### Effective electron mass and volume per atom for a set of crystals of 5 elements

We calculated effective electron mass and volume per atom for 15 crystals of 5 elements with r2SCAN. The unnamed code was used for all runs. The results are listed below.

```
crystal         structure  electron mass (mₑ)  volume per atom (Å³)
SrAl3Ge3Pb2H3          R3                 0.2                  19.6
BaSrZrPbO6           Pmmm                 0.3                  14.9
MgZnCd6Hg2Se10         P1                 0.1                  28.0
BaSrHfTiO6           Pmm2                 0.7                  13.4
Ag10P2S8I3Cl           Cm                 0.2                  23.4
Ba3SrZr2Sn2O12       I4mm                 0.3                  14.3
Zn3Al3SbAs2Se3         Cm                 0.1                  23.9
HfSiGeSnO8           Imm2                 0.3                  10.4
Al2GaInSbP3            P1                 0.2                  23.7
AlAgSiTeSe3            P1                 0.2                  26.4
YScAlInO6              R3                 0.5                  11.4
Zn3Ga3SbAs2S3          Cm                 0.1                  22.3
Na12CuAgAu2O8        Amm2                 1.3                  17.5
BeCu2SiSeS3            Cm                 0.4                  17.3
BaSr2MgSn2O8        P-3m1                 0.4                  15.3
```

Crystals with a larger volume per atom mostly have a smaller effective electron mass. An exception: Na12CuAgAu2O8 has a larger volume per atom than HfSiGeSnO8 (17.5 Å³ against 10.4 Å³), yet its effective electron mass of 1.3 mₑ is larger than the 0.3 mₑ of HfSiGeSnO8. The volume per atom is 17.5 Å³ for Na12CuAgAu2O8 and 17.3 Å³ for BeCu2SiSeS3, almost equal. The effective electron mass, however, is 1.3 mₑ and 0.4 mₑ. Not all of these crystals are known to be makeable. The calculations do not settle this, and some exist only on paper.